## A comparison of transverse speed of sound, mean nearest-neighbour distance and longitudinal speed of sound across crystals of three elements

Calculations with PBE, performed in the unnamed plane-wave code, provide the transverse speed of sound, mean nearest-neighbour distance and longitudinal speed of sound of the 8 crystals of three elements gathered in the following table.

| crystal | structure | transverse speed of sound (km/s) | mean nearest-neighbour distance (Å) | longitudinal speed of sound (km/s) |
|---|---|---|---|---|
| Mg3ZnSe4 | P-43m | 2.234 | 2.5373 | 4.45 |
| Nb6BiSb | Pm-3 | 2.752 | 2.7215 | 5.20 |
| ZnBe3Se4 | P-43m | 3.123 | 2.2864 | 5.35 |
| OsSbP | Pmn2_1 | 3.246 | 2.4462 | 5.42 |
| VW2N3 | Amm2 | 3.956 | 2.1444 | 6.94 |
| Ca3Mg3N4 | P2/m | 3.958 | 2.1414 | 7.10 |
| Al3GaO6 | R-3 | 5.105 | 1.8787 | 8.79 |
| Si2N2O | Cmc2_1 | 5.863 | 1.6769 | 9.69 |

The mean nearest-neighbour distance and the longitudinal speed of sound broadly move in opposite directions: where the mean nearest-neighbour distance is larger, the longitudinal speed of sound is usually lower. Among the departures from this tendency is Nb6BiSb. Its mean nearest-neighbour distance of 2.7215 Å exceeds the 2.5373 Å of Mg3ZnSe4, whereas its longitudinal speed of sound (5.20 km/s) is higher than the 4.45 km/s found for Mg3ZnSe4. Of all entries, Nb6BiSb shows the largest mean nearest-neighbour distance and Si2N2O the smallest.